**Crystals with the hcp structure compared by volume per atom and density**

We calculated the volume per atom and density of 10 crystals with the hcp structure with r2SCAN in the unnamed plane-wave code, and the table summarizes the results.

```
crystal  volume per atom (Å³)  density (g/cm³)
K                        76.5             0.85
Sr                       56.7             2.57
Na                       37.8             1.01
Te                       31.3             6.76
Zr                       23.5             6.45
Cd                       22.0             8.47
As                       18.9             6.58
Nb                       18.5             8.32
Ti                       17.3             4.59
Ir                       14.3            22.37
```

Looking at the volume per atom column, the largest value is 76.5 Å³ for K and the smallest is 14.3 Å³ for Ir. The density and the volume per atom tend to move in opposite directions here: a higher density usually comes with a smaller volume per atom.

The trend does not hold for Te and Ti. The density is 6.76 g/cm³ for Te and 4.59 g/cm³ for Ti, while the volume per atom is 31.3 Å³ and 17.3 Å³ respectively, so the volume per atom of Te is larger. The larger volume per atom of Te would by itself lower its density. What makes Te denser than Ti is the mass of its atoms: on average 128 u, against 48 u for Ti.